Table of band gap, ionisation energy and electron affinity for films that contain oxygen

The table holds calculated band gap, ionisation energy and electron affinity. It covers 18 films that contain oxygen. The calculations used vdW-DF-C09 in SIESTA. Before these calculations, the structures were relaxed with PBEsol.

| crystal | crystal structure | film | band gap (eV) | ionisation energy (eV) | electron affinity (eV) |
|---|---|---|---|---|---|
| Al2O3(0001) | R-3c | 10.9 Å | 4.94 | 6.7 | 1.8 |
| LiIO3(10-10) | P6_3 | 4.7 Å | 4.31 | 6.2 | 1.9 |
| SrHfO3(100) | I4/mcm | 5.7 Å | 3.87 | 5.1 | 1.2 |
| ZrHfO4(110) | I4_1/a | 7.1 Å | 3.49 | 5.9 | 2.4 |
| HfO2(001) | P4_2/mnm | 8.0 Å | 3.26 | 5.1 | 1.8 |
| LiHC2O2(010) | P-1 | 9.4 Å | 2.94 | 6.2 | 3.3 |
| SiGeO4(001) | P2_1 | 21.1 Å | 2.88 | 8.0 | 5.1 |
| YNbO4(100) | P2_1 | 10.2 Å | 2.65 | 6.7 | 4.0 |
| Mg2ZnO3(001) | C2/m | 11.3 Å | 2.15 | 5.6 | 3.4 |
| V2CdO6(010) | C2/m | 5.3 Å | 2.13 | 7.0 | 4.9 |
| BaZnO2(10-10) | P3_121 | 6.8 Å | 2.02 | 3.6 | 1.6 |
| SrZnO2(001) | Pnma | 11.3 Å | 1.97 | 5.1 | 3.1 |
| GaInO3(0001) | R-3 | 9.4 Å | 1.89 | 6.5 | 4.6 |
| TiO2(001) | I4_1/amd | 7.2 Å | 1.55 | 6.1 | 4.6 |
| In2O3(100) | Pbcn | 4.0 Å | 0.87 | 6.1 | 5.2 |
| Mg3ZnO4(11-20) | R-3m | 4.5 Å | 0.65 | 4.0 | 3.4 |
| VSnO4(100) | Cmmm | 6.5 Å | 0.39 | 6.5 | 6.2 |
| Ba2SnPbO6(100) | – | 9 Å, O at the surface | 0.33 | 5.8 | 5.4 |

As a rule, the band gap is smaller where the electron affinity is larger. The rule is not strict. Not every pair fits. For SiGeO4(001) the electron affinity is 5.1 eV and the band gap is 2.88 eV. For Mg3ZnO4(11-20) they are 3.4 eV and 0.65 eV. The band gap of SiGeO4(001) is larger, although its electron affinity is larger. Compare SiGeO4(001) and In2O3(100). Electron affinity: 5.1 eV and 5.2 eV. Band gap: 2.88 eV and 0.87 eV. Similar electron affinity, different band gap.